### Calculated values: density and volume per atom of crystals of space group Pm-3m that contain sulfur

This table covers 9 crystals of space group Pm-3m that contain sulfur. Their density and volume per atom were obtained from calculations with PET-OMAD-S in UPET 0.3.1. The column for mean atomic mass reflects only the formula of each crystal, not any calculated property.

```
crystal	density (g/cm³)	mean atomic mass (u)	volume per atom (Å³)
Ba4Te3S	5.055	120.5	39.59
SnPb3S4	7.148	108.6	25.22
CaPb3S4	6.553	98.7	25.02
La3PbS4	6.282	94.0	24.85
Sn3PbS4	5.944	86.4	24.15
La4P3S	5.354	85.1	26.39
BaSr3S4	3.902	66.1	28.11
BaCa3S4	3.163	48.2	25.32
BaMg3S4	3.138	42.3	22.39
```

The density ranges from 3.138 g/cm³ for BaMg3S4 to 7.148 g/cm³ for SnPb3S4. Crystals with a higher mean atomic mass generally have a higher density as well. Take Ba4Te3S and La3PbS4. The mean atomic mass of Ba4Te3S is higher, 120.5 u against 94.0 u, but its density, 5.055 g/cm³, is lower than that of La3PbS4, 6.282 g/cm³. Ba4Te3S is less dense than La3PbS4 despite its heavier atoms. Each atom occupies more space, 39.59 Å³ compared with 24.85 Å³, and this accounts for the difference. In the series BaMg3S4 3.138 g/cm³, BaCa3S4 3.163 g/cm³, BaSr3S4 3.902 g/cm³, where one element moves down its group of the periodic table, the density rises at each step.